## A table of mean nearest-neighbour distance and density for crystals that contain oxygen

The table lists mean nearest-neighbour distance and density for 14 crystals that contain oxygen. All values were obtained from PBE+D4 calculations in CP2K.

| crystal | structure | mean nearest-neighbour distance (Å) | density (g/cm³) |
|---|---|---|---|
| Cu2BiSbO4 | P2_1/m | 2.07 | 7.462 |
| GaInO2 | P-6m2 | 2.06 | 6.092 |
| SrCu2O2 | I4_1/amd | 1.98 | 5.495 |
| LuPO4 | P6_222 | 1.67 | 5.419 |
| BaInIO2 | Cmcm | 2.49 | 5.238 |
| NaIO4 | I4_1/a | 1.95 | 4.063 |
| Sr2SeSO2 | Cc | 2.05 | 4.057 |
| Mg3ZnO4 | P-6m2 | 2.02 | 3.711 |
| Li3AlGa2O6 | P31m | 1.80 | 3.682 |
| Li2AlGaO4 | Pc | 1.84 | 3.454 |
| Li3Al2GaO6 | P31m | 1.79 | 3.225 |
| MgCO3 | R-3c | 1.47 | 2.902 |
| NaLiCO3 | C2/m | 1.59 | 2.274 |
| NaNO2 | Imm2 | 1.58 | 2.111 |

Across the set, mean nearest-neighbour distance spans 1.47 Å (MgCO3) to 2.49 Å (BaInIO2). Where the density is higher, the mean nearest-neighbour distance is usually larger too. For LuPO4 and Mg3ZnO4, the trend is reversed: 5.419 g/cm³ against 3.711 g/cm³ in density, but 1.67 Å against 2.02 Å in mean nearest-neighbour distance, so the mean nearest-neighbour distance of LuPO4 is smaller. The trend is also broken by GaInO2, whose density (6.092 g/cm³) is higher than that of BaInIO2 (5.238 g/cm³) but whose mean nearest-neighbour distance (2.06 Å) is smaller than the 2.49 Å found for BaInIO2.